Here we collect the work function and density of states near the Fermi level of 9 films that contain aluminium. Every value was calculated with LDA, using CP2K 2026.2. The crystal structures had been relaxed beforehand with PBEsol.

```
crystal          crystal structure    film  work function (eV)  DOS within 0.2 eV of the Fermi level (states/eV per atom)
Al3InAs4(100)               I4/mmm   8.1 Å               4.845                                                        0.6
AlFe3(111)              Cu3Au type   6.2 Å               4.922                                                        1.1
Al3CoNi2(10-10)              P-3m1  10.5 Å               4.528                                                        0.7
ZnAl2(001)                    Immm   8.5 Å               3.871                                                        0.4
MnAl2Cu(110)                P4/mmm   4.0 Å               4.596                                                        0.6
AlMoSi(0001)                P3_212   6.6 Å               4.496                                                        0.8
ZnAl3C3(11-20)                 R3m   8.4 Å               4.971                                                        0.4
AlNi(110)                CsCl type  18.2 Å               4.860                                                        0.5
Al3Cu2(101)                 I4/mmm  10.9 Å               4.467                                                        0.4
```

We looked for a connection between the work function and the density of states near the Fermi level in these data, but there is no clear one. Compare AlMoSi(0001) with Al3Cu2(101): the work function is almost equal, 4.496 eV against 4.467 eV, while the density of states near the Fermi level is 0.8 states/eV per atom against 0.4 states/eV per atom.